# Calculated electron affinity and band gap of films that contain tantalum

Listed here are 9 films that contain tantalum together with their electron affinity and band gap, as calculated in GPAW 26.7.0 at the PBE0@PBE level. Before these calculations, the structures had been relaxed using PBE.

```
crystal,crystal structure,film,electron affinity (eV),band gap (eV)
TaNO(001),P2_1/c,10.3 Å,4.23,3.8
TaAlO4(010),Pbcn,11.4 Å,2.66,6.0
YTaO4(010),P2/c,16.6 Å,2.44,6.7
LiTaO3(11-20),R3c,5.2 Å,1.59,6.3
TaGaC2(11-20),R3m,8.6 Å,3.06,2.0
Ta3N5(001),Cmcm,15.5 Å,2.78,3.0
Ta2O5(010),Pmmn,19.7 Å,3.66,3.6
Na2TaNbO6(11-20),R-3,11.1 Å,2.61,5.4
TaNbO5(010),Cm,9.6 Å,3.01,4.8
```

TaNO(001) has the largest electron affinity in the table, at 4.23 eV, while LiTaO3(11-20) has the smallest, at 1.59 eV. There is a broad tendency for the electron affinity to fall as the band gap rises, with some exceptions. The tendency does not hold for TaNO(001) and TaGaC2(11-20). Although TaNO(001) has a larger band gap (3.8 eV, against 2.0 eV for TaGaC2(11-20)), its electron affinity of 4.23 eV is larger than the 3.06 eV of TaGaC2(11-20).